# Values of work function and density of states near the Fermi level across films that contain aluminium

The table lists the work function and density of states near the Fermi level of 13 films that contain aluminium, calculated with optB88-vdW in VASP. Before the calculations, each crystal structure was relaxed with PBE.

| crystal | crystal structure | film | work function (eV) | DOS within 0.2 eV of the Fermi level (states/eV per atom) |
|---|---|---|---|---|
| AlPt(110) | CsCl type | 19.7 Å | 4.97 | 0.35 |
| AlRh(110) | CsCl type | 10.6 Å | 5.07 | 0.37 |
| Al2Cu(0001) | CdI2 type | 18.7 Å | 4.34 | 0.39 |
| AlAg(11-20) | R-3m | 8.9 Å | 4.62 | 0.41 |
| AlGa2As3(001) | – | 8 Å, Ga at the surface | 4.96 | 0.46 |
| CaYAl4Si4(11-20) | – | 8 Å, Y at the surface | 4.11 | 0.50 |
| Al6Co(001) | C2/m | 6.3 Å | 4.24 | 0.53 |
| AlAs(001) | – | 8 Å, Al at the surface | 5.06 | 0.56 |
| AlNi(11-20) | R-3m | 8.2 Å | 4.51 | 0.58 |
| TiTaAlC(11-20) | R3m | 4.6 Å | 4.06 | 0.62 |
| Al5Co2(100) | C2/m | 4.2 Å | 4.58 | 0.71 |
| LaMgAlAu(110) | F-43m | 10.2 Å | 3.66 | 0.72 |
| La9Al2In(111) | – | 9 Å, Al at the surface | 3.28 | 1.41 |

In most cases, the density of states near the Fermi level is lower where the work function is larger. The trend does not hold for AlAs(001) and Al2Cu(0001). Although the work function of AlAs(001) is larger (5.06 eV versus 4.34 eV), its density of states near the Fermi level, 0.56 states/eV per atom, is higher than that of Al2Cu(0001), 0.39 states/eV per atom. At the extremes of work function lie AlRh(110), with 5.07 eV, and La9Al2In(111), with 3.28 eV.